The table lists the density of states near the Fermi level and work function of 17 films with (010) faces. All values were calculated with r2SCAN in the unnamed code. The crystal structures were relaxed beforehand with PBEsol.

| crystal | crystal structure | film | DOS within 0.2 eV of the Fermi level (states/eV per atom) | work function (eV) |
|---|---|---|---|---|
| Sr2LiGe3(010) | Pnnm | 11.7 Å | 0.2 | 2.4 |
| Ti3NbCN3(010) | Cm | 7.5 Å | 0.4 | 3.2 |
| Y2Mn2AlSb(010) | Amm2 | 7.9 Å | 0.7 | 3.4 |
| TiCoMo(010) | Ima2 | 5.8 Å | 1.4 | 3.6 |
| MnFe2Ni3B3(010) | – | 8 Å, Mn at the surface | 0.4 | 3.7 |
| Nb2Cr2CN(010) | P2_1/m | 6.1 Å | 0.7 | 3.7 |
| TaNbC2(010) | C2/m | 4.7 Å | 0.5 | 4.0 |
| NiPdGe2(010) | Pmc2_1 | 12.0 Å | 0.4 | 4.3 |
| AuSn2Sb2(010) | Aea2 | 6.6 Å | 0.6 | 4.3 |
| TaNbAl6(010) | C2/m | 5.7 Å | 0.6 | 4.4 |
| TiNi2Pt2Mo(010) | Cm | 6.8 Å | 1.0 | 4.5 |
| Al2Ni3Cu4(010) | – | 11 Å, Al at the surface | 0.5 | 4.7 |
| NiPdSiGe(010) | P2_1/m | 6.9 Å | 0.4 | 4.7 |
| Al5Cu4Ag(010) | Cm | 8.2 Å | 0.3 | 4.7 |
| FeCoCu(010) | – | 8 Å, Cu at the surface | 0.6 | 4.7 |
| PdPtSi2(010) | Pmc2_1 | 6.0 Å | 0.5 | 4.9 |
| Fe2Co(010) | – | 8 Å, Fe at the surface | 0.6 | 5.0 |

Knowing the density of states near the Fermi level of a crystal in this table says little about its work function. In the table, 3 crystals contain copper. Their mean work function is 4.7 eV, compared with 4.0 eV for the rest.